**Results for films that contain cobalt: density of states near the Fermi level and work function**

Listed below are the density of states near the Fermi level and work function of 13 films that contain cobalt, as calculated with LDA using Quantum ESPRESSO. Prior to these calculations, all structures had been relaxed with PBEsol.

```
crystal,crystal structure,film,DOS within 0.2 eV of the Fermi level (states/eV per atom),work function (eV)
CoNiSi2(100),P2_1,13.2 Å,0.336,5.19
CoNiSi4(100),P4/nmm,7.5 Å,0.405,5.18
CoNiB2(100),Pmn2_1,8.9 Å,0.556,5.59
CaCo2As2(101),–,"7 Å, As at the surface",0.579,4.70
CoSi2(110),–,"8 Å, Si at the surface",0.654,5.21
CoP(100),–,"8 Å, P at the surface",0.673,5.33
TiAlCoNi(110),P4mm,8.3 Å,0.742,4.60
HfCoNiSi2(100),I-4m2,7.4 Å,0.744,4.69
CaCo2SbAs(101),–,"7 Å, Sb at the surface",0.751,4.64
CoNiSi(100),Pnma,9.8 Å,0.932,4.67
AlCo(11-20),R-3m,9.4 Å,1.053,4.40
Ti2Co(101),I4/mmm,11.3 Å,1.063,3.38
Co2Ru(100),C2/m,9.0 Å,1.320,4.88
```

The densities of states near the Fermi level and work functions in the table are broadly anticorrelated: crystals with a higher density of states near the Fermi level mostly show a smaller work function. This trend is not followed by Co2Ru(100) and TiAlCoNi(110). For Co2Ru(100), the density of states near the Fermi level is 1.320 states/eV per atom and the work function is 4.88 eV, while for TiAlCoNi(110) they are 0.742 states/eV per atom and 4.60 eV. Thus the density of states near the Fermi level of Co2Ru(100) is higher, but its work function is larger. A similar density of states near the Fermi level does not imply a similar work function, as the comparison of AlCo(11-20) (1.053 states/eV per atom, 4.40 eV) with Ti2Co(101) (1.063 states/eV per atom, 3.38 eV) shows.